Table of band gaps for crystals that contain iodine

For 9 crystals that contain iodine we computed the band gaps at the LDA level in Quantum ESPRESSO. The results are given in the following table. Before these calculations, all structures were relaxed with PBE+D3(BJ). The mean atomic mass column is derived from the formula alone and is not part of the computed results.

| crystal | structure | mean atomic mass (u) | band gap (eV) |
|---|---|---|---|
| Ti5AlI2 | I4/mmm | 65.0 | 0.000 |
| CaZrI2O2 | P4mm | 69.5 | 0.901 |
| LiInPI | R3m | 69.9 | 0.522 |
| SrZrI2O2 | P4mm | 77.4 | 1.022 |
| TaFeP2I2 | P-6m2 | 92.1 | 0.000 |
| HfI2F2 | Cmmm | 94.1 | 1.261 |
| Sb4TeSeS2I4 | Pm | 105.4 | 1.034 |
| WPI | P-6m2 | 113.9 | 0.000 |
| Au2ICl | P4mm | 139.1 | 0.000 |

The mean atomic mass does not follow the band gap in any obvious way here. If we take only the 3 crystals that contain phosphorus, the mean band gap is 0.174 eV. For the rest it is 0.703 eV.